### Results for crystals of space group P3m1: Fermi velocity and degree of spin polarisation near the Fermi level

We calculated Fermi velocity and degree of spin polarisation near the Fermi level for 9 crystals of space group P3m1. All values come from PW91 calculations carried out in SIESTA. All crystals were first relaxed with PBEsol, and the calculations were then performed on the relaxed structures.

```
crystal  mean Fermi velocity (×10⁵ m/s)  degree of spin polarisation (%)
TiCo2Cu                            2.58                             30.3
Co2CuW                             2.72                             43.3
HfCo2Cu                            2.83                             44.7
TaCo2Cu                            2.88                             47.6
CoCuPt                             3.74                             63.2
NbCo2Cu                            3.19                             48.0
VFeC                               2.33                             19.8
FeCoPt                             2.81                             68.9
GaCuO2                             1.35                             17.8
```

- As a rule, though not without exceptions, the degree of spin polarisation near the Fermi level is higher for crystals whose Fermi velocity is higher.
- The comparison of TaCo2Cu with FeCoPt runs against the tendency: the Fermi velocity of TaCo2Cu is higher (2.88 ×10⁵ m/s against 2.81 ×10⁵ m/s), whereas its degree of spin polarisation near the Fermi level is lower (47.6 % against 68.9 %).
- With Fermi velocities of 2.83 ×10⁵ m/s and 2.81 ×10⁵ m/s, HfCo2Cu and FeCoPt are almost alike in this respect, but the degree of spin polarisation near the Fermi level is 44.7 % for HfCo2Cu and 68.9 % for FeCoPt.
- In degree of spin polarisation near the Fermi level, the table spans from GaCuO2, at 17.8 %, up to FeCoPt, at 68.9 %.